### The density, density of states near the Fermi level and lattice parameter a of crystals with the Heusler structure that contain nickel from calculation

The table lists the calculated density, density of states near the Fermi level and lattice parameter a of 12 crystals with the Heusler structure that contain nickel, obtained with optB88-vdW in VASP.

| crystal | density (g/cm³) | DOS within 0.2 eV of the Fermi level (states/eV per atom) | a (Å) |
|---|---|---|---|
| NiCu2Pb | 10.76 | 0.471 | 6.2359 |
| NiCu2Bi | 10.39 | 0.376 | 6.3200 |
| TaAlNi2 | 10.12 | 0.585 | 5.9768 |
| HfAlNi2 | 9.56 | 0.717 | 6.0771 |
| NiCu2Sn | 8.99 | 0.442 | 6.0812 |
| NiCu2Sb | 8.78 | 0.386 | 6.1512 |
| AlNiCu2 | 7.30 | 0.413 | 5.7836 |
| ZrAlNi2 | 6.83 | 0.811 | 6.1187 |
| VAlNi2 | 6.69 | 0.957 | 5.7890 |
| TiAlNi2 | 6.27 | 0.880 | 5.8829 |
| Al2CoNi | 6.02 | 0.646 | 5.7405 |
| LiAl2Ni | 3.90 | 0.248 | 5.8832 |

NiCu2Bi has the largest lattice parameter a in the table (6.3200 Å), and Al2CoNi has the smallest lattice parameter a (5.7405 Å). The crystals with a higher density mostly also have a larger lattice parameter a. Against this tendency, TaAlNi2 has a higher density than NiCu2Sb (10.12 g/cm³ and 8.78 g/cm³) and still a smaller lattice parameter a (5.9768 Å and 6.1512 Å).